## Substitution energy, change in volume per atom and distance to the site's neighbours of gadolinium-doped crystals

For 6 gadolinium-doped crystals, the substitution energy, change in volume per atom and distance to the site's neighbours were calculated with r2SCAN using VASP 6.6.1, and the results are given below.

\begin{tabular}{lrrrrr}
\hline
crystal & crystal structure & defect & substitution energy (eV) & change in volume (\%) & mean distance to neighbours (Å) \\
\hline
InCuSe2 & I-42d & Gd-doped, cell of 32 atoms & -2.3 & 1.17 & 2.752 \\
CdS & zinc blende & Gd-doped, cell of 32 atoms & -1.9 & 2.36 & 2.653 \\
InSb & zinc blende & Gd-doped, cell of 32 atoms & -0.6 & 1.30 & 2.999 \\
BaTiO3 & Amm2 & Gd-doped, cell of 30 atoms & -0.2 & -2.60 & 2.762 \\
MoP & WC type & Gd-doped, cell of 36 atoms & 0.8 & 2.68 & 2.607 \\
TiO2 & I4\_1/amd & Gd-doped, cell of 30 atoms & 2.8 & 5.22 & 2.220 \\
\hline
\end{tabular}

Where the change in volume per atom is larger, the distance to the site's neighbours is mostly smaller. Gd-doped InSb departs from this pattern relative to Gd-doped InCuSe2. Its change in volume per atom is larger, 1.30 % against 1.17 %, while its distance to the site's neighbours is larger, 2.999 Å against 2.752 Å. The largest change in volume per atom in the table belongs to Gd-doped TiO2, at 5.22 %, and the smallest to Gd-doped BaTiO3, at −2.60 %.